# Films that contain manganese: calculated maximum atomic spin moment and surface energy

Calculations with LDA in the unnamed code provide the maximum atomic spin moment and surface energy of the 7 films that contain manganese compiled below.

| crystal | crystal structure | film | max. spin moment of an atom (μB) | surface energy (J/m²) |
|---|---|---|---|---|
| MnO2(100) | Pnma | 4.5 Å | 2.283 | 1.2 |
| MnRhP4(110) | P2/m | 9.7 Å | 0.397 | 1.7 |
| NbMnGe(10-10) | P-62m | 11.0 Å | 2.251 | 2.8 |
| MnZnS2(110) | P4/mmm | 9.8 Å | 3.721 | 0.5 |
| MnMoO4(001) | P2/c | 7.1 Å | 2.844 | 1.5 |
| MnNiS2(10-10) | R-3m | 4.8 Å | 2.898 | 0.0 |
| CaMn2AsP(11-20) | P3m1 | 7.5 Å | 2.463 | 1.4 |

NbMnGe(10-10) has the highest surface energy in the table (2.8 J/m²), and MnNiS2(10-10) the lowest surface energy (0.0 J/m²). In most cases, the maximum atomic spin moment is smaller where the surface energy is higher. Comparing MnMoO4(001) with MnO2(100) gives a counterexample. The surface energy of MnMoO4(001) (1.5 J/m²) exceeds that of MnO2(100) (1.2 J/m²), while the maximum atomic spin moment of MnMoO4(001) (2.844 μB) is larger than that of MnO2(100) (2.283 μB).